Using the unnamed code with PBEsol, we calculated the distance to the site's neighbours and density of states near the Fermi level of 19 point defects in crystals that contain rhodium. The table summarises these values.

| crystal | crystal structure | defect | mean distance to neighbours (Å) | DOS within 0.4 eV of the Fermi level (states/eV per atom) |
|---|---|---|---|---|
| RhSn2 | I4/mcm | Ga-doped, cell of 24 atoms | 3.1735 | 0.39 |
| ThGaRh | P-62m | 11.1% Zr | 3.0314 | 0.65 |
| RhGe | P2_13 | Sb-doped, cell of 32 atoms | 2.8613 | 0.33 |
| ThAlRh | P-62m | Pt-doped, cell of 27 atoms | 2.7717 | 0.63 |
| Rh3W | P6_3/mmc | Ag-doped, cell of 24 atoms | 2.7335 | 0.70 |
| InRh | CsCl type | 12.5% Ni | 2.7313 | 0.53 |
| Rh2Ru5 | C2/m | Au-doped, cell of 35 atoms | 2.7263 | 1.04 |
| Rh3Si2 | P-3m1 | Pt-doped, cell of 30 atoms | 2.6743 | 0.22 |
| CrRh3 | Cu3Au type | Mo-doped, cell of 32 atoms | 2.6652 | 0.98 |
| Rh | fcc | Si-doped, cell of 27 atoms | 2.6399 | 1.30 |
| MnAl2FeRh4 | P4/mmm | Ag-doped, cell of 32 atoms | 2.6248 | 0.51 |
| CoRh | WC type | 12.5% Ni, +2% biaxial strain in the (0001) plane | 2.6188 | 1.24 |
| TaAl5Rh4 | P4/mmm | Co-doped, cell of 40 atoms | 2.5699 | 0.39 |
| CuRh2Si | Heusler | Mn-doped, cell of 32 atoms | 2.5219 | 0.42 |
| Cr3Rh | Pm-3n | Ni-doped, cell of 32 atoms | 2.4859 | 1.39 |
| Al5Rh2 | P6_3/mmc | Ni-doped, cell of 28 atoms | 2.4631 | 0.20 |
| LaRhSi3 | I4mm | 11.1% Pd | 2.4191 | 0.34 |
| MgRh6As4 | P-6m2 | Ni-doped, cell of 33 atoms | 2.4015 | 0.47 |
| CuRh2Se4 | spinel | As-doped, cell of 28 atoms | 2.3919 | 0.37 |

We find no clear connection between the density of states near the Fermi level and the distance to the site's neighbours in these crystals. For the distance to the site's neighbours, the two extremes are Ga-doped RhSn2, at 3.1735 Å, and As-doped CuRh2Se4, at 2.3919 Å.